**Mean nearest-neighbour distance and density of crystals that contain scandium**

Using SevenNet-0 in SevenNet, we calculated the mean nearest-neighbour distance and density of 12 crystals that contain scandium, and the results are listed below. The mean atomic mass is not a calculated result. It follows directly from the formula.

\begin{tabular}{lrrrr}
\hline
crystal & structure & mean nearest-neighbour distance (Å) & density (g/cm³) & mean atomic mass (u) \\
\hline
Sc3MnBC3 & Cm & 1.8986 & 4.2 & 29.58 \\
ScNbO4 & P2/c & 1.9697 & 4.6 & 33.64 \\
ScAlGa6O12 & P1 & 1.8787 & 5.1 & 34.11 \\
Sc3O & P6\_322 & 2.2676 & 3.6 & 37.72 \\
Sc2CuS4 & I4/mmm & 2.3248 & 3.6 & 40.24 \\
ScInO3 & cubic perovskite & 2.2086 & 5.1 & 41.55 \\
YScIn2O6 & R3 & 2.1479 & 5.7 & 45.95 \\
Sc2Cd3O6 & R3m & 2.1619 & 5.3 & 47.56 \\
LaScHf2O7 & C2/c & 2.0208 & 5.9 & 59.35 \\
Sc3PbB & Pm-3m & 2.5373 & 5.7 & 70.58 \\
ScCd & CsCl type & 3.0711 & 5.9 & 78.68 \\
Sc2BiSbTe4Se2 & Pm & 2.8255 & 5.4 & 108.90 \\
\hline
\end{tabular}

Crystals with a larger mean nearest-neighbour distance tend to have a higher mean atomic mass as well, though there are exceptions. Counterexample: Sc3O, mean nearest-neighbour distance 2.2676 Å, mean atomic mass 37.72 u, against LaScHf2O7, mean nearest-neighbour distance 2.0208 Å, mean atomic mass 59.35 u. The mean nearest-neighbour distance is larger for Sc3O, the mean atomic mass lower. The largest mean nearest-neighbour distance in the table belongs to ScCd (3.0711 Å). The smallest mean nearest-neighbour distance belongs to ScAlGa6O12 (1.8787 Å).